This table collects calculated minimum direct gap and density for 12 crystals that contain germanium. The method throughout is revTPSS, and the program is VASP.

| crystal | structure | minimum direct gap (eV) | density (g/cm³) |
|---|---|---|---|
| Si5Ge | P3m1 | 1.51 | 2.868 |
| Si11Ge3 | R3m | 1.04 | 3.018 |
| Si4Ge3Sn | Pmm2 | 0.36 | 4.069 |
| TiGe | zinc blende | 0.15 | 4.126 |
| Mg2GeO4 | spinel | 3.34 | 4.335 |
| Ca2GeO4 | I4/mmm | 3.83 | 4.348 |
| Si3Ge4Sn | P-43m | 0.24 | 4.419 |
| SiGe3 | R3m | 0.42 | 4.571 |
| TiGe2SnO6 | P4/mmm | 1.91 | 5.498 |
| GeO2 | P4_2/mnm | 1.87 | 6.199 |
| GeTe | R3m | 0.66 | 6.209 |
| Ru4Si3Ge | R3 | 0.31 | 8.843 |

In this table the minimum direct gap and the density show no clear relation to each other. Of the crystals listed, Ru4Si3Ge has the highest density, at 8.843 g/cm³, and Si5Ge has the lowest density, at 2.868 g/cm³.